**Computed volumes per atom for a set of crystals that contain oxygen**

This section reports the volumes per atom of 8 crystals that contain oxygen. The values were calculated with VASP 6.6.1, using rev-vdW-DF2. The mean atomic mass listed for each crystal is fixed by its formula rather than computed.

| crystal | structure | volume per atom (Å³) | mean atomic mass (u) |
|---|---|---|---|
| Te3CO | Cm | 22.236 | 82.16 |
| Fe2SeI2O | P4mm | 20.721 | 76.74 |
| BaSnO2 | P4/nmm | 19.752 | 72.01 |
| TiNbPb2O6 | Pmm2 | 12.894 | 65.12 |
| GeSn3O4 | Cm | 17.259 | 61.59 |
| Zn2GePbO4 | P4mm | 16.061 | 59.32 |
| MgZn2SnO4 | Cm | 12.528 | 42.22 |
| Ti3VO6 | R3 | 10.287 | 29.05 |

The volumes per atom range from 10.287 Å³ for Ti3VO6 to 22.236 Å³ for Te3CO. When the crystals are compared in pairs, the one with the higher mean atomic mass usually also has the larger volume per atom. Compare TiNbPb2O6 and GeSn3O4: the mean atomic mass is higher for TiNbPb2O6 (65.12 u against 61.59 u), whereas the volume per atom of TiNbPb2O6 is smaller (12.894 Å³ against 17.259 Å³). This does not follow the tendency. No statement on the synthesis of these crystals is implied by the calculations, and a number of them are hypothetical.